For 13 point defects in crystals that contain aluminium, this entry gives change in volume per atom and distance to the site's neighbours as obtained from PBEsol calculations in VASP 6.6.1.

| crystal | crystal structure | defect | change in volume (%) | mean distance to neighbours (Å) |
|---|---|---|---|---|
| AlSb | zinc blende | 6.25% Pb | 2.1 | 2.9410 |
| ZnAl | WC type | Sn-doped, cell of 36 atoms | 2.0 | 2.8981 |
| Li3Al2 | R-3m | 12.5% Zn | −1.1 | 2.8864 |
| Ti4AlN3 | P6_3/mmc | 16.7% Ga | −0.2 | 2.8798 |
| Nb6AlGa | Pm-3 | Zn-doped, cell of 32 atoms | −0.1 | 2.8746 |
| NbAl2Ru | I-4m2 | 12.5% Zr | 1.1 | 2.8386 |
| MgAl2 | I4_1/amd | In-doped, +1.5% biaxial strain in the (001) plane, cell of 24 atoms | 1.5 | 2.8280 |
| Sc2AlN3 | P-3m1 | 16.7% Si | 11.3 | 2.7683 |
| Al2GaIn3Sb6 | Cm | 16.7% Cd | −0.7 | 2.7587 |
| AlGa2In2As5 | R3m | Hg-doped, cell of 30 atoms | −0.5 | 2.5747 |
| Al2SbAs | R3m | 6.25% Si | −0.9 | 2.4234 |
| Al2Ga4P3N3 | P3m1 | 11.1% C | 0.0 | 2.0065 |
| Al5InN6 | P3m1 | 4.17% O | 0.6 | 1.9743 |

Sc2AlN3 with 16.7% Si shows the largest change in volume per atom in the table (11.3 %), while Li3Al2 with 12.5% Zn shows the smallest (−1.1 %). The distance to the site's neighbours gives little guide to the change in volume per atom here. Sc2AlN3 with 16.7% Si and Al2GaIn3Sb6 with 16.7% Cd have nearly the same distance to the site's neighbours, 2.7683 Å and 2.7587 Å, but clearly different changes in volume per atom, 11.3 % and −0.7 %.